Results for crystals of space group P6_3/mmc that contain tungsten: maximum atomic spin moment and lattice parameter c

Listed below are 11 crystals of space group P6_3/mmc that contain tungsten together with their maximum atomic spin moment and lattice parameter c, as calculated with PBE+U using VASP 6.6.1.

| crystal | max. spin moment of an atom (μB) | c (Å) |
|---|---|---|
| Ba3Mn2WO9 | 4.06 | 14.434 |
| Ba3V2WO9 | 1.84 | 14.413 |
| Ba3Ni2WO9 | 1.59 | 14.400 |
| Ba3Cr2WO9 | 2.88 | 14.251 |
| Sr3V2WO9 | 1.82 | 14.225 |
| Sr3Fe2WO9 | 4.26 | 14.100 |
| Sr3Cr2WO9 | 2.85 | 14.033 |
| Eu9PdW4 | 6.91 | 9.849 |
| Gd9W3MoP | 7.10 | 9.345 |
| Gd9W4Sb | 7.12 | 9.294 |
| Gd6Hf3FeW4 | 6.99 | 9.031 |

In general, a larger lattice parameter c goes with a smaller maximum atomic spin moment, although the trend is not strict. Ba3Mn2WO9 and Sr3V2WO9 run against this tendency. Ba3Mn2WO9 has the larger lattice parameter c of the two (14.434 Å and 14.225 Å), while its maximum atomic spin moment is larger (4.06 μB and 1.82 μB).

Calculations such as these cannot establish that every crystal here can be made, and some of the crystals exist only on paper.